Calculated values, r2SCAN in the unnamed plane-wave code: effective electron mass and maximum zone-centre phonon frequency without LO shift for 11 crystals that contain zinc, one row per crystal.

```
crystal,structure,electron mass (mₑ),"max. phonon at Γ, no LO shift (cm⁻¹)"
Sr2ZnAsP,Cmc2_1,0.2,260
MgZn4Te5,I-4m2,0.1,297
TiZn2GeO6,R3,1.7,768
TiZn2PbO6,R3,0.4,680
Zn2Hg2SeS3,P3m1,0.1,326
ZnAlCuSe3,Cm,0.1,381
HfZnF6,R-3,0.6,651
Zn2CdTe2S,Cm,0.1,292
SrZn2O3,Immm,0.3,586
Mg5Zn2O7,C2/m,0.3,591
Mg3ZnSe4,Cmmm,0.2,321
```

- Where the effective electron mass is larger, the maximum zone-centre phonon frequency without LO shift is usually higher too. The rule is not strict.
- One exception is Sr2ZnAsP: its effective electron mass is larger than that of Zn2Hg2SeS3 (0.2 mₑ against 0.1 mₑ), yet its maximum zone-centre phonon frequency without LO shift is lower (260 cm⁻¹ against 326 cm⁻¹).
- The maximum zone-centre phonon frequency without LO shift of TiZn2GeO6, 768 cm⁻¹, is the highest maximum zone-centre phonon frequency without LO shift here, while that of Sr2ZnAsP, 260 cm⁻¹, is the lowest maximum zone-centre phonon frequency without LO shift.
- The 4 crystals that contain oxygen have a mean maximum zone-centre phonon frequency without LO shift of 656 cm⁻¹, the others one of 361 cm⁻¹.

I should keep in mind that some of these crystals are only hypothetical. The calculations say nothing about whether they can be made.